Table of maximum gap near the Fermi level and maximum atomic spin moment for point defects in crystals that contain caesium

This table holds 17 point defects in crystals that contain caesium. Each row gives the maximum gap near the Fermi level and maximum atomic spin moment, calculated with PBE in CP2K. We take the structures as relaxed with PBEsol.

```
crystal     crystal structure                                                                 defect  max. gap near the Fermi level (eV)  max. spin moment of an atom (μB)
Cs2S3                  Cmc2_1                                                               16.7% As                                0.50                              0.70
Cs2SiAsP                 Ima2                                     P-on-Si antisite, cell of 30 atoms                                0.53                              0.24
Cs2Se                    Pnma                                       H interstitial, cell of 25 atoms                                1.11                              0.39
CsRbIn2Te4                 C2                                              P-doped, cell of 32 atoms                                1.16                              0.74
Cs2SnBr6                Fm-3m                                           Cs vacancy, cell of 35 atoms                                1.21                              0.05
CsRbNiF6                F-43m                                             Sr-doped, cell of 36 atoms                                1.50                              0.20
Cs6ZnSnS6                  Cm                                              P-doped, cell of 28 atoms                                1.55                              0.80
Cs2PdCl4               P4/mmm                                           Pd vacancy, cell of 27 atoms                                2.25                              0.00
CsYO2                P6_3/mmc                                            O vacancy, cell of 31 atoms                                2.51                              0.00
Cs3RbI2Br2               R-3m                                             Te-doped, cell of 32 atoms                                2.79                              0.87
Cs2IBr                 P4/mmm                                             Se-doped, cell of 32 atoms                                2.87                              0.98
CsAlO2               I4_1/amd      Hg-doped, −1% biaxial strain in the (001) plane, cell of 32 atoms                                2.93                              0.16
CsAs4F13                  I-4                                              S-doped, cell of 36 atoms                                2.94                              0.52
Cs5RbCl6                P-3m1                                              S-doped, cell of 36 atoms                                3.76                              0.97
Cs2BrCl                P4/mmm  Cl vacancy, +1.2% biaxial strain in the (001) plane, cell of 31 atoms                                3.79                              0.14
CsI                 rock salt                                           Cs vacancy, cell of 31 atoms                                4.06                              0.14
Cs2HfF6                 P-3m1                                            F vacancy, cell of 26 atoms                                5.75                              0.89
```

Compare the maximum atomic spin moment with the maximum gap near the Fermi level. No clear trend links them in this set. At the top of the maximum gap near the Fermi level scale stands the F vacancy in Cs2HfF6, with 5.75 eV. At the bottom stands Cs2S3 with 16.7% As, with 0.50 eV.